What follows is a table of Debye temperature, mean nearest-neighbour distance and Young's modulus for 7 crystals that contain nickel, computed with LDA in VASP 6.6.1.

\begin{tabular}{lrrr}
\hline
crystal & elastic Debye temperature (K) & mean nearest-neighbour distance (Å) & Young's modulus (GPa) \\
\hline
Mg2Ni (I4/mcm) & 400.19 & 2.59 & 88.39 \\
NiRuSi2 (P2\_1) & 547.92 & 2.35 & 279.05 \\
FeCo2Ni (P4/mmm) & 535.65 & 2.43 & 298.09 \\
NiAg (WC type) & 336.89 & 2.64 & 160.36 \\
Ti3NiSi8 (Pm-3m) & 386.58 & 2.32 & 85.61 \\
FeNi3 (Cu3Au type) & 535.69 & 2.44 & 298.90 \\
Co3NiSi2 (P2\_1/m) & 582.16 & 2.27 & 298.86 \\
\hline
\end{tabular}

The highest Debye temperature in the table belongs to Co3NiSi2 at 582.16 K, and the lowest to NiAg at 336.89 K. There is a tendency for Young's modulus and Debye temperature to rise together: where the Young's modulus is higher, the Debye temperature is usually higher too. FeCo2Ni goes against this: its Young's modulus is higher than that of NiRuSi2 (298.09 GPa against 279.05 GPa), yet its Debye temperature is lower, 535.65 K against 547.92 K.